Band gaps of crystals that contain lanthanum

Using the unnamed code at the HISS level, we obtain the band gaps for 15 crystals that contain lanthanum. The table below summarizes them. Unlike the other columns, the mean atomic mass requires no calculation, since the formula determines it.

\begin{tabular}{lrr}
\hline
crystal & band gap (eV) & mean atomic mass (u) \\
\hline
LaY3O6 (Cm) & 6.279 & 50.2 \\
LaGaO3 (R-3c) & 6.768 & 51.3 \\
LaYO3 (C2/m) & 6.199 & 55.2 \\
La2NiO4 (I4/mmm) & 3.248 & 57.2 \\
LaCuO2 (P6\_3/mmc) & 4.383 & 58.6 \\
LaSbO3 (R3m) & 5.252 & 61.7 \\
La2O3 (P-3m1) & 5.931 & 65.2 \\
LaAgO2 (R-3m) & 4.656 & 69.7 \\
LaAgO2 (P6\_3/mmc) & 4.684 & 69.7 \\
La2TaN3O (Immm) & 1.798 & 73.8 \\
LaSnO (P4/nmm) & 0.000 & 91.2 \\
La4Sn3PbO4 (I4mm) & 0.000 & 98.6 \\
La2SnPbO2 (P4mm) & 0.000 & 106.0 \\
La4SnPb3O4 (I4mm) & 0.000 & 113.3 \\
LaPbO (P4/nmm) & 0.000 & 120.7 \\
\hline
\end{tabular}

The table shows a general tendency for the mean atomic mass to drop as the band gap grows. Compare La2O3 with La2NiO4. The band gap of La2O3 is larger (5.931 eV against 3.248 eV), while its mean atomic mass is higher (65.2 u against 57.2 u). LaAgO2 (P6_3/mmc) and LaCuO2 form a further exception. LaAgO2 (P6_3/mmc) has the larger band gap (4.684 eV against 4.383 eV), but its mean atomic mass of 69.7 u is higher than the 58.6 u of LaCuO2.